This table covers 12 crystals that contain copper. Its columns give the density of states near the Fermi level and formation energy, computed with PBE using SIESTA. The mean atomic mass needs no calculation of this kind. You can read it off the formula.

| crystal | DOS within 0.2 eV of the Fermi level (states/eV per atom) | formation energy (eV/atom) | mean atomic mass (u) |
|---|---|---|---|
| NbCu (P4/nmm) | 0.978 | 0.1707 | 78.2 |
| La2AlCu (P4/mmm) | 0.860 | -0.2094 | 92.1 |
| ZnCu3Se3S (Pm) | 0.754 | -0.1912 | 65.6 |
| ZnCuS2 (P3m1) | 0.509 | -0.4488 | 48.3 |
| Al2CuRu (Cmme) | 0.488 | -0.4950 | 54.6 |
| Al3Cu3Ir2 (P-6m2) | 0.406 | -0.3283 | 82.0 |
| MgCu2SiS4 (P-3m1) | 0.401 | -0.3536 | 38.5 |
| Al2NiCu5 (R-3m) | 0.331 | -0.2240 | 53.8 |
| CuAg2Sn (P-6m2) | 0.323 | 0.2104 | 99.5 |
| LiCuPb (P6_3/mmc) | 0.282 | -0.0339 | 92.6 |
| Al2Cu3Ag3 (R-3m) | 0.264 | -0.0503 | 71.0 |
| Cu3P (P-3m1) | 0.213 | 0.0090 | 55.4 |

In the table, CuAg2Sn has the highest formation energy. That value is 0.2104 eV/atom. At the other end sits Al2CuRu, with -0.4950 eV/atom. Put the formation energy next to the mean atomic mass. Where the formation energy is higher, the mean atomic mass is mostly higher as well. Cu3P and La2AlCu break the pattern. The formation energy of Cu3P is higher: 0.0090 eV/atom against -0.2094 eV/atom. But its mean atomic mass is lower: 55.4 u against 92.1 u. The same thing happens with ZnCu3Se3S and Al3Cu3Ir2. ZnCu3Se3S has a formation energy of -0.1912 eV/atom, and Al3Cu3Ir2 has -0.3283 eV/atom. That gives ZnCu3Se3S the higher formation energy. But in mean atomic mass it is 65.6 u against 82.0 u, so ZnCu3Se3S's mean atomic mass is lower. Now split the table. 3 crystals contain sulfur. Their mean formation energy is -0.3312 eV/atom. The others average -0.1056 eV/atom.